### Crystals that contain sodium: net spin moments per atom

The table below covers 14 crystals that contain sodium. The net spin moments per atom in it were calculated with r2SCAN, using VASP 6.6.1. Before these calculations, the crystal structures had already been relaxed with PBE+U. Unlike the other values, the mean atomic mass doesn't come from a calculation. The formula fixes it.

| crystal | structure | mean atomic mass (u) | net moment per atom (μB) |
|---|---|---|---|
| Na4CrHgO5 | Cmcm | 38.6 | 0.182 |
| NaInNiF6 | P321 | 34.5 | 0.222 |
| Na3Co3TeO8 | C2/m | 33.4 | 0.133 |
| Na2Mn6AgO12 | P-3 | 32.2 | 1.000 |
| CsNa7Co2O6 | C2/m | 31.7 | 0.000 |
| Na2YV5O15 | Cmmm | 27.4 | 0.000 |
| K2NaMnF6 | I4/mmm | 27.0 | 0.400 |
| Na2CrCuF7 | Imma | 26.8 | 0.182 |
| Na2MnNiF7 | Imma | 26.6 | 0.182 |
| Na2Ti3VO9 | C2/m | 25.6 | 0.067 |
| Na2FeO2F | P-3m1 | 25.5 | 0.000 |
| Na6Cr2O7 | Pc | 23.6 | 0.267 |
| NaLiFeO2 | Cmc2_1 | 23.6 | 0.800 |
| Na3Li2CoO4 | Pmn2_1 | 20.6 | 0.000 |

Take the 3 crystals that contain manganese. Their mean net spin moment per atom is 0.527 μB. For the remaining crystals it's 0.168 μB. For net spin moment per atom and mean atomic mass, there's no clear pattern across the table.

So a word of caution: whether every crystal here can be made is not something these calculations show, and a few are known only on paper.